This entry collects elastic constant C44 and bulk modulus for 8 crystals of space group P4/mmm. The values come from SevenNet-l3i5 calculations carried out in SevenNet.

```
crystal,C44 (GPa),bulk modulus (GPa)
CoWSi4,94.56,189
Sr2ZrSnO6,74.15,150
BaZr2PbO6,61.35,149
Zr4CuHg,43.07,94
CoPtSi4,40.43,164
Mg2SnPI3,19.10,43
GaInSe2,16.97,47
BaAl4Si3,9.39,36
```

The elastic constant C44 is highest for CoWSi4, at 94.56 GPa, and lowest for BaAl4Si3, at 9.39 GPa. On the whole, the bulk modulus tends to be higher where the elastic constant C44 is higher. BaZr2PbO6 does not follow this pattern: its elastic constant C44 is higher than that of CoPtSi4 (61.35 GPa against 40.43 GPa), yet its bulk modulus is lower (149 GPa against 164 GPa).